For 10 crystals that contain indium, the minimum direct gaps listed in the table are results of calculations carried out with VASP at the r2SCAN+rVV10 level. All crystals were first relaxed at the PBEsol level, and these structures were then used throughout. Only the mean atomic mass is independent of the calculations, being determined by the formula alone.

```
crystal     structure  minimum direct gap (eV)  mean atomic mass (u)
In2Se3           P6_1                    1.484                    93
AlGaInN3           Cc                    2.113                    42
GaInP2          P-4m2                    1.411                    62
Al2GaInSb4         Pm                    0.528                    91
Cs2RbInF6       Fm-3m                    6.561                    58
ScInAg2O4       P-3m1                    2.079                    55
YScInN3          P3m1                    2.430                    48
GaInAsP           R3m                    0.772                    73
Al3InO6            Cm                    4.026                    29
AlGaIn2Sb4        I-4                    0.672                   102
```

The minimum direct gap spans the range from 0.528 eV for Al2GaInSb4 to 6.561 eV for Cs2RbInF6. Taken together, the entries show the minimum direct gap falling as the mean atomic mass grows in most cases, so that a higher mean atomic mass mostly goes with a smaller minimum direct gap. One departure from the trend concerns Cs2RbInF6 and AlGaInN3. Although the mean atomic mass of Cs2RbInF6 is higher, at 58 u compared with 42 u, its minimum direct gap is larger, 6.561 eV against 2.113 eV. Averaged over the 5 crystals that contain gallium, the minimum direct gap is 1.099 eV, while the other crystals average 3.316 eV.